Fermi velocity, minimum optical phonon frequency and density of states near the Fermi level of crystals of two elements

The Fermi velocity, minimum optical phonon frequency and density of states near the Fermi level of 10 crystals of two elements were calculated with optB88-vdW in VASP, and the results are collected in the following table.

| crystal | mean Fermi velocity (×10⁵ m/s) | min. optical phonon at Γ (cm⁻¹) | DOS within 0.2 eV of the Fermi level (states/eV per atom) |
|---|---|---|---|
| CoSi2 (fluorite) | 7.372 | 314 | 0.353 |
| NiSi2 (fluorite) | 7.169 | 284 | 0.304 |
| LaB2 (P6/mmm) | 5.047 | 273 | 0.593 |
| CoGe2 (fluorite) | 5.816 | 166 | 0.494 |
| TiCu3 (Cu3Au type) | 2.335 | 119 | 1.457 |
| Ta3In (P4/mmm) | 3.553 | 104 | 0.580 |
| TiSi (Cmmm) | 4.156 | 100 | 0.595 |
| TiAl3 (Cmmm) | 4.575 | 75 | 0.562 |
| NiMo (Pmma) | 3.176 | 65 | 0.928 |
| NiW (Pmma) | 3.835 | 53 | 0.780 |

The minimum optical phonon frequency and the Fermi velocity tend to rise together: where the minimum optical phonon frequency is higher, the Fermi velocity is usually higher too. TiCu3 and TiAl3 go against this tendency. TiCu3 has the higher minimum optical phonon frequency (119 cm⁻¹ against 75 cm⁻¹), yet its Fermi velocity is lower: 2.335 ×10⁵ m/s against 4.575 ×10⁵ m/s. Taking the 3 crystals that contain silicon as one group, we find a mean minimum optical phonon frequency of 233 cm⁻¹, and for all other crystals 122 cm⁻¹. The minimum optical phonon frequency ranges from 53 cm⁻¹ for NiW up to 314 cm⁻¹ for CoSi2.